Calculated mean nearest-neighbour distance and band gap for crystals that contain cadmium

The table below lists the mean nearest-neighbour distance and band gap of 6 crystals that contain cadmium, as calculated with PBEsol in VASP 6.6.1.

| crystal | structure | mean nearest-neighbour distance (Å) | band gap (eV) |
|---|---|---|---|
| Al2CdPt | P-3m1 | 2.566 | 0.000 |
| Zn3Cd3Te4Se2 | Pm | 2.590 | 0.331 |
| Ba5CdO6 | Pmmm | 2.616 | 1.410 |
| Cd5Se4S | R-3m | 2.788 | 0.000 |
| MgCdTe2 | Pmc2_1 | 2.792 | 1.480 |
| Cd3Te2Se | C2/m | 2.885 | 0.000 |

Although the mean nearest-neighbour distance is almost equal for Cd5Se4S (2.788 Å) and MgCdTe2 (2.792 Å), the band gap differs markedly, at 0.000 eV against 1.480 eV. In this table, the mean nearest-neighbour distance and the band gap show no clear relation. Separating the 3 crystals that contain selenium from the others gives mean band gaps of 0.110 eV and 0.963 eV, respectively.